For 7 crystals that contain antimony, the band gap and effective electron mass were calculated with PBE+SOC using SIESTA, and the results are collected in the following table. All structures had first been relaxed using PBEsol, and these calculations start from the relaxed geometries.

```
crystal,structure,band gap (eV),electron mass (mₑ)
Li3Sb,Fm-3m,0.481,0.346
Ga5InSb2AsP3,Pm,0.330,0.051
AlGaSbAs,R3m,0.391,0.095
AlBSbAs,R3m,0.642,0.327
Ga5InSbAs2P3,Pm,0.345,0.059
Na3Sb,Fm-3m,0.348,0.047
K3Sb,Fm-3m,0.799,0.122
```

The largest band gap in the table belongs to K3Sb (0.799 eV), while Ga5InSb2AsP3 has the smallest (0.330 eV). A larger effective electron mass usually goes together with a larger band gap in this table. A case that does not fit is that of Li3Sb and K3Sb. The effective electron mass is 0.346 mₑ for Li3Sb and 0.122 mₑ for K3Sb, and the band gap is 0.481 eV and 0.799 eV, so the crystal with the larger effective electron mass here has the smaller band gap. Exchanging one element for its heavier neighbour in the same group does not shift the band gap consistently, as the series Li3Sb 0.481 eV, Na3Sb 0.348 eV, K3Sb 0.799 eV shows.